Crystals of three elements: density and maximum zone-centre phonon frequency without LO shift

For 19 crystals of three elements, the density and maximum zone-centre phonon frequency without LO shift were calculated with PBE using the unnamed code and are given below.

\begin{tabular}{lrr}
\hline
crystal & density (g/cm³) & max. phonon at Γ, no LO shift (cm⁻¹) \\
\hline
ZnAg6Si (Pmm2) & 8.99 & 233.0 \\
LaIrGe3 (I4mm) & 8.95 & 246.6 \\
HfGeN2 (R-3m) & 8.94 & 550.5 \\
NbRuN2 (P4/mmm) & 8.85 & 460.0 \\
CuPd3Sn4 (P-3m1) & 8.75 & 195.2 \\
ZrPdP2 (P4/nmm) & 6.70 & 326.7 \\
GaIn5N6 (Cm) & 6.59 & 568.2 \\
CaPd2P2 (I4/mmm) & 6.16 & 430.1 \\
CdHgS2 (Pmn2\_1) & 5.92 & 268.5 \\
Ga3InO6 (Cm) & 5.87 & 714.8 \\
ScGa3O6 (R3) & 5.52 & 637.6 \\
Sc4GaN5 (R-3m) & 4.77 & 646.6 \\
GaAlN2 (Cm) & 4.62 & 690.5 \\
Sc6AlN7 (C2/m) & 4.22 & 631.0 \\
VBC2 (R3m) & 3.97 & 774.0 \\
Si5Sn2C (Cm) & 3.93 & 546.1 \\
CrAsO4 (I-4) & 3.02 & 780.9 \\
Si14GeC (P-42m) & 2.60 & 603.4 \\
SrMgH4 (Cmc2\_1) & 2.55 & 1368.8 \\
\hline
\end{tabular}

With 1368.8 cm⁻¹, the maximum zone-centre phonon frequency without LO shift of SrMgH4 is the highest in the table. That of CuPd3Sn4, 195.2 cm⁻¹, is the lowest. A general tendency is observed for the maximum zone-centre phonon frequency without LO shift to fall as the density rises.

The tendency is not followed by Ga3InO6 and Si5Sn2C. Although the density of Ga3InO6 is higher (5.87 g/cm³ against 3.93 g/cm³), its maximum zone-centre phonon frequency without LO shift is higher than that of Si5Sn2C (714.8 cm⁻¹ against 546.1 cm⁻¹). HfGeN2 and CdHgS2 constitute a further case that runs counter to the tendency. The density is higher for HfGeN2, at 8.94 g/cm³ versus 5.92 g/cm³, whereas the maximum zone-centre phonon frequency without LO shift is higher for HfGeN2 (550.5 cm⁻¹) than for CdHgS2 (268.5 cm⁻¹). The 3 crystals that contain palladium have a mean maximum zone-centre phonon frequency without LO shift of 317.3 cm⁻¹, against 607.5 cm⁻¹ for the remaining ones.